**Computed outward shift of the neighbours and maximum shift of a host atom of selected zinc vacancies in crystals that contain sulfur**

This table holds calculated outward shift of the neighbours and maximum shift of a host atom for 17 zinc vacancies in crystals that contain sulfur. The calculations were done in VASP at the PBEsol level.

| crystal | crystal structure | defect | mean outward shift of neighbours (Å) | max. shift of a host atom (Å) |
|---|---|---|---|---|
| MgZnCd2S4 | P3m1 | Zn vacancy, +0.5% biaxial strain in the (0001) plane, cell of 31 atoms | 0.1 | 0.30 |
| Zn3Cd3SeS5 | P3m1 | Zn vacancy (site 3 of 3), cell of 35 atoms | 0.0 | 0.25 |
| MgZn2CdS4 | P3m1 | Zn vacancy (site 1 of 2), cell of 31 atoms | 0.0 | 0.15 |
| Mg3Zn5S8 | Pm | Zn vacancy (site 5 of 5), cell of 31 atoms | 0.0 | 0.07 |
| Zn3CdHgS5 | R3m | Zn vacancy (site 2 of 3), cell of 29 atoms | 0.0 | 0.12 |
| MgZn3SeS3 | R3m | Zn vacancy (next to 4 S), cell of 31 atoms | 0.0 | 0.13 |
| Zn6Cd2SeS7 | P3m1 | Zn vacancy (site 3 of 6), cell of 47 atoms | 0.0 | 0.13 |
| MgZn2S3 | P3m1 | Zn vacancy (site 2 of 2), cell of 23 atoms | 0.0 | 0.13 |
| Mg2Zn3S5 | R3m | Zn vacancy (site 2 of 3), cell of 29 atoms | 0.0 | 0.08 |
| Mg3Zn4SeS6 | Cm | Zn vacancy (site 1 of 4), cell of 27 atoms | 0.0 | 0.12 |
| Zn2CdHgS4 | P3m1 | Zn vacancy (site 2 of 2), cell of 31 atoms | 0.0 | 0.25 |
| Zn3Cd2S5 | R3m | Zn vacancy (site 3 of 3), cell of 29 atoms | 0.0 | 0.26 |
| ZnHg2Te2S | Imm2 | Zn vacancy, cell of 29 atoms | 0.0 | 0.32 |
| Cu2ZnSnS4 | I-4 | Zn vacancy, cell of 31 atoms | −0.1 | 0.11 |
| ZnS | P6_3mc | Zn vacancy (site 3 of 4), cell of 47 atoms | −0.1 | 0.13 |
| Zn3Cd3Se2S4 | P3m1 | Zn vacancy (site 3 of 3), cell of 35 atoms | −0.1 | 0.25 |
| MgZn5Se3S3 | P3m1 | Zn vacancy (site 4 of 5), cell of 35 atoms | −0.1 | 0.16 |

- In this table, the outward shift of the neighbours and the maximum shift of a host atom show no clear relation.
- Of the crystals in the table, the Zn vacancy in ZnHg2Te2S has the largest maximum shift of a host atom (0.32 Å) and the Zn vacancy in Mg3Zn5S8 the smallest (0.07 Å).
- Averaged over the 8 crystals that contain cadmium, the maximum shift of a host atom is 0.21 Å. The remaining crystals give a mean of 0.14 Å.